Here we look at 9 crystals that contain mercury. The table shows their density of states near the Fermi level, mean nearest-neighbour distance and density. We calculated these values with AM05, using Quantum ESPRESSO. One column is different from the others. The mean atomic mass comes from the formula, not from the calculations.

\begin{tabular}{lrrrr}
\hline
crystal & mean atomic mass (u) & DOS within 0.2 eV of the Fermi level (states/eV per atom) & mean nearest-neighbour distance (Å) & density (g/cm³) \\
\hline
Hg2TeSe (P4/mmm) & 152 & 0.54 & 2.935 & 9.975 \\
Hg2TeS (R3m) & 140 & 0.08 & 2.623 & 7.656 \\
Ag2HgSn (F-43m) & 134 & 0.41 & 2.962 & 11.108 \\
HgPbSeS (P4/mmm) & 130 & 0.30 & 2.875 & 8.803 \\
ZnHgAs (half-Heusler) & 114 & 0.58 & 2.775 & 8.604 \\
InHgO (P4/mmm) & 110 & 0.40 & 2.422 & 9.683 \\
HgO (rock salt) & 108 & 0.39 & 2.427 & 12.572 \\
ZnHgP (half-Heusler) & 99 & 0.56 & 2.690 & 8.224 \\
Na2HgSn (F-43m) & 91 & 0.17 & 3.137 & 6.383 \\
\hline
\end{tabular}

Let us start with the mean nearest-neighbour distance. Na2HgSn has the largest mean nearest-neighbour distance in the table, at 3.137 Å. InHgO has the smallest, at 2.422 Å. Does the density depend on the mean nearest-neighbour distance here? The table gives no clear sign of it. A similar mean nearest-neighbour distance does not mean a similar density. InHgO has 2.422 Å and HgO has 2.427 Å. Yet their density values are 9.683 g/cm³ and 12.572 g/cm³.